**How crystals of two elements compare in density, cohesive energy and mean nearest-neighbour distance**

For 6 crystals of two elements, we calculated the density, cohesive energy and mean nearest-neighbour distance with AFQMC, using the unnamed code with VASP 6.6.1, and gathered the results in the table. The average atomic mass comes from the chemical formula rather than from the calculations.

```
crystal             density (g/cm³)  cohesive energy (eV/atom)  mean nearest-neighbour distance (Å)  mean atomic mass (u)
PbF2 (fluorite)               7.953                        4.2                                2.552                  81.7
SrF2 (fluorite)               4.303                        5.4                                2.506                  41.9
BeTe (zinc blende)            5.087                        3.5                                2.437                  68.3
CaF2 (fluorite)               3.210                        5.4                                2.358                  26.0
MgO (CsCl type)               3.694                        4.3                                2.275                  20.2
GeC (zinc blende)             5.891                        5.5                                1.979                  42.3
```

Here mean atomic mass and density go hand in hand. Where the mean atomic mass is higher, the density is usually higher too. The trend does not hold for BeTe and GeC. With 68.3 u against 42.3 u, BeTe is the one whose mean atomic mass is higher, but its density is lower (5.087 g/cm³ against 5.891 g/cm³). At first glance BeTe should be the denser crystal, since its atoms are heavier than those of GeC. But each atom also has more space, 22.30 Å³ compared with 11.93 Å³. Because density is mean atomic mass over volume per atom, that larger volume is what puts BeTe behind. Of all the crystals here, PbF2 has the highest density (7.953 g/cm³) and CaF2 the lowest (3.210 g/cm³).